### Table of minimum optical phonon frequency, maximum zone-centre phonon frequency without LO shift, band gap and mean nearest-neighbour distance for crystals that contain nitrogen

Calculations with PBEsol+D3, carried out in SIESTA 5.4.2, yielded the minimum optical phonon frequency, maximum zone-centre phonon frequency without LO shift, band gap and mean nearest-neighbour distance of the 10 crystals that contain nitrogen shown in the table.

| crystal | structure | min. optical phonon at Γ (cm⁻¹) | max. phonon at Γ, no LO shift (cm⁻¹) | band gap (eV) | mean nearest-neighbour distance (Å) |
|---|---|---|---|---|---|
| SiBPN4 | R3 | 161.58 | 1385 | 3.959 | 1.503 |
| LiNO2 | Imm2 | 148.90 | 1335 | 1.851 | 1.510 |
| NaNO2 | Imm2 | 133.94 | 1321 | 2.299 | 1.570 |
| KNO2 | Imm2 | 99.46 | 1312 | 2.353 | 1.645 |
| ZnSiN2 | R3m | 148.79 | 1018 | 0.880 | 1.776 |
| Li4NF | I4_1/a | 122.55 | 665 | 2.211 | 1.913 |
| GaInN2 | P3m1 | 100.98 | 667 | 0.336 | 1.996 |
| Al2PN | Cm | 104.05 | 643 | 0.267 | 2.031 |
| MgGeN2 | R-3m | 221.30 | 673 | 2.184 | 2.085 |
| In2AsN | P-4m2 | 58.72 | 406 | 0.000 | 2.330 |

In most cases, the maximum zone-centre phonon frequency without LO shift is higher where the band gap is larger. The tendency is not followed by Li4NF and ZnSiN2. Although the band gap of Li4NF is larger (2.211 eV against 0.880 eV), its maximum zone-centre phonon frequency without LO shift is lower than that of ZnSiN2 (665 cm⁻¹ against 1018 cm⁻¹).